### Calculated longitudinal speed of sound and density for crystals that contain arsenic

The longitudinal speed of sound and density tabulated here were calculated for 11 crystals that contain arsenic. The calculations used RPBE and were run in SIESTA.

<table>
<tr><th>crystal</th><th>structure</th><th>longitudinal speed of sound (km/s)</th><th>density (g/cm³)</th></tr>
<tr><td>In2AsP</td><td>P3m1</td><td>4.20</td><td>4.780</td></tr>
<tr><td>Al2SbAs</td><td>P-4m2</td><td>5.09</td><td>3.789</td></tr>
<tr><td>GaAs</td><td>wurtzite</td><td>4.74</td><td>4.798</td></tr>
<tr><td>HfAs</td><td>rock salt</td><td>4.37</td><td>10.166</td></tr>
<tr><td>In4Sb3As</td><td>P-43m</td><td>3.46</td><td>5.156</td></tr>
<tr><td>GaAs</td><td>Pa-3</td><td>4.48</td><td>5.156</td></tr>
<tr><td>InAs</td><td>Pa-3</td><td>3.69</td><td>5.525</td></tr>
<tr><td>GaAs</td><td>rock salt</td><td>3.94</td><td>5.820</td></tr>
<tr><td>In4AsN3</td><td>P-43m</td><td>4.65</td><td>5.992</td></tr>
<tr><td>GaAs</td><td>zinc blende</td><td>4.89</td><td>4.775</td></tr>
<tr><td>Zr4Co4Sb3As</td><td>P-43m</td><td>5.56</td><td>7.644</td></tr>
</table>

Of the crystals listed, Zr4Co4Sb3As has the highest longitudinal speed of sound, at 5.56 km/s, and In4Sb3As the lowest longitudinal speed of sound, at 3.46 km/s. The density and the longitudinal speed of sound do not appear to be related in any consistent way here.